**Table of Debye temperature and lattice parameter a, crystals with the fcc structure**

This table holds Debye temperature and lattice parameter a for 8 crystals with the fcc structure, all calculated in CP2K at the optB88-vdW level.

| crystal | elastic Debye temperature (K) | a (Å) |
|---|---|---|
| Ag | 211.9 | 4.16 |
| Au | 130.3 | 4.16 |
| Al | 317.5 | 4.05 |
| Pd | 272.5 | 3.96 |
| Re | 399.3 | 3.91 |
| Ir | 430.4 | 3.87 |
| Rh | 475.7 | 3.85 |
| Ru | 536.6 | 3.82 |

In most pairs of crystals, the one with the higher Debye temperature has the smaller lattice parameter a. The tendency does not hold for Al and Pd. Despite a higher Debye temperature (317.5 K against 272.5 K), Al has a larger lattice parameter a, 4.05 Å against 3.96 Å.